## Calculated layer spacing, net spin moment per atom and density of states near the Fermi level of sheets that contain tellurium

We ran PBE+D3(BJ) calculations in VASP 6.6.1 on 6 sheets that contain tellurium and collected their layer spacing, net spin moment per atom and density of states near the Fermi level in the table below.

| crystal | form | layer spacing (Å) | net moment per atom (μB) | DOS within 0.2 eV of the Fermi level (states/eV per atom) |
|---|---|---|---|---|
| Ce2TeI2 | turned 180°, I over I | 11.6684 | 0.47 | 2.6 |
| FeRuTeC | 2 layers | 8.1121 | 0.36 | 0.8 |
| VTe2 | parallel, Te over V | 6.7211 | 0.25 | 0.6 |
| VFeTe2S2 | 2 layers | 6.0575 | 0.16 | 0.4 |
| MnFeTeSe | 3 layers | 6.0243 | 0.93 | 0.5 |
| Mn4TeSe3 | 2 layers | 5.8951 | 0.71 | 0.5 |

Crystals with a higher density of states near the Fermi level tend to have a larger layer spacing as well, though this is a tendency and not a strict rule. An exception to watch for is Mn4TeSe3. Its density of states near the Fermi level of 0.5 states/eV per atom is above the 0.4 states/eV per atom of VFeTe2S2, and still its layer spacing (5.8951 Å) is smaller than that of VFeTe2S2 (6.0575 Å). Of all the entries, Ce2TeI2 has the largest layer spacing, at 11.6684 Å, and Mn4TeSe3 has the smallest, at 5.8951 Å.